The table holds calculated band gaps. It covers 12 crystals that contain oxygen. The calculations used LDA+U in SIESTA 5.4.2. The atomic positions and cells were relaxed with PBEsol before this step. Mean atomic mass comes from the chemical formula alone, not from the calculations.

```
crystal     structure  mean atomic mass (u)  band gap (eV)
ZrHf2TiO8       P-42m                    52            3.7
Cu4SO           P-43m                    50            1.6
CaZrTiPbO6         Pm                    48            3.2
BaMnO3       P6_3/mmc                    48            1.4
TaVO5          P2_1/m                    45            1.7
TaVO5            I4mm                    45            0.2
NbCuO3            R3c                    41            0.9
CuCrO2           C2/m                    37            1.9
YVO4         I4_1/amd                    34            3.0
ZrTiO4           R-3m                    34            2.0
Ni3P2O8        P2_1/c                    28            3.2
TiO2         I4_1/amd                    27            2.4
```

The mean atomic mass does not predict the band gap here. No clear tendency is visible. The largest band gap belongs to ZrHf2TiO8, at 3.7 eV. The smallest band gap belongs to TaVO5 (I4mm), at 0.2 eV. For the 3 crystals that contain zirconium, the band gap averages 3.0 eV. The remaining crystals average 1.8 eV.